## Crystals of four elements and their density and density of states near the Fermi level

Set out below are the density and density of states near the Fermi level of 16 crystals of four elements. Every value was calculated with the unnamed plane-wave code, using r2SCAN.

| crystal | structure | density (g/cm³) | DOS within 0.2 eV of the Fermi level (states/eV per atom) |
|---|---|---|---|
| ZrNbSiN | R3m | 6.4 | 0.2 |
| TaWMo2As4 | Pmm2 | 10.8 | 0.5 |
| Hf4BiAsP2 | P-6m2 | 11.0 | 0.2 |
| ZnCuAgPt | Pmm2 | 12.4 | 0.3 |
| Ti3NbCN3 | P4mm | 6.0 | 0.4 |
| HfTiSi3Ge | C2 | 6.9 | 0.3 |
| Ti2TaPd3Ge3 | Amm2 | 9.6 | 0.5 |
| ZrHfTi2N4 | C2/m | 8.2 | 0.4 |
| NbSn2SbO6 | Pmm2 | 6.0 | 0.2 |
| ScTaMnCo | P4mm | 9.7 | 0.4 |
| Hg2Ge2Sb3P | C2 | 6.8 | 0.0 |
| AlSb4As3P2 | I-4m2 | 4.7 | 0.4 |
| Zr2V2SiGe | P4mm | 6.4 | 0.4 |
| Nb2Si3Sn2C3 | R3m | 5.8 | 0.6 |
| Ta2NbWSi4 | Pmm2 | 9.9 | 0.4 |
| Sc2Al2As3N | I4/mmm | 4.5 | 0.1 |

One looks in vain here for a systematic link between the density and the density of states near the Fermi level. Of the crystals in the table, ZnCuAgPt has the highest density, at 12.4 g/cm³, and Sc2Al2As3N the lowest, at 4.5 g/cm³.